Calculations with B3LYP in VASP have now been completed for 6 crystals with the rock-salt structure, and the table presents the resulting band gaps. Prior to these calculations, the crystal structures had been relaxed with PBEsol. The mean atomic mass is given by the composition and is therefore independent of the calculations reported here.

\begin{tabular}{lrr}
\hline
crystal & mean atomic mass (u) & band gap (eV) \\
\hline
PbSe & 143 & 1.3 \\
PbTe & 167 & 1.7 \\
MgS & 28 & 4.3 \\
AlN & 20 & 6.4 \\
MgO & 20 & 6.9 \\
NaF & 21 & 8.7 \\
\hline
\end{tabular}

A larger band gap is, for the most part, accompanied by a lower mean atomic mass. This does not hold for NaF and AlN. The band gap is 8.7 eV for NaF and 6.4 eV for AlN, while the mean atomic mass is 21 u and 20 u, so the mean atomic mass of NaF is higher. At the upper end of the range, NaF reaches a band gap of 8.7 eV. At the lower end stands PbSe, with 1.3 eV.